Films with (110) faces: work function and density of states near the Fermi level

The table covers 10 films with (110) faces. Its columns give the work function and density of states near the Fermi level, as calculated with PBE+D3 in GPAW. All structures were first relaxed with PBEsol. The values were then calculated on these structures.

```
crystal	crystal structure	film	work function (eV)	DOS within 0.2 eV of the Fermi level (states/eV per atom)
Al2CuAg(110)	P4mm	5.9 Å	4.371	0.36
SrZn2Ag(110)	P4/mmm	9.7 Å	2.967	0.56
MgAu(110)	CsCl type	18.4 Å	4.158	0.31
ZnCu(110)	CsCl type	6.2 Å	4.606	0.38
Li2AuSn(110)	F-43m	6.8 Å	3.808	0.42
Li3Cd(110)	Fm-3m	4.7 Å	2.828	0.55
CuSn4(110)	Ccce	11.1 Å	4.031	0.45
MgCdAu2(110)	–	9 Å, Cd at the surface	4.406	0.33
LiInCuAu(110)	F-43m	8.8 Å	3.730	0.38
LiPb(110)	CsCl type	9.9 Å	3.548	0.47
```

The density of states near the Fermi level ranges from 0.31 states/eV per atom for MgAu(110) to 0.56 states/eV per atom for SrZn2Ag(110). The table shows a tendency. The larger the work function, the lower the density of states near the Fermi level, in most cases. ZnCu(110) and MgAu(110) are an exception. ZnCu(110) has the larger work function (4.606 eV against 4.158 eV). Yet its density of states near the Fermi level is higher, at 0.38 states/eV per atom against 0.31 states/eV per atom.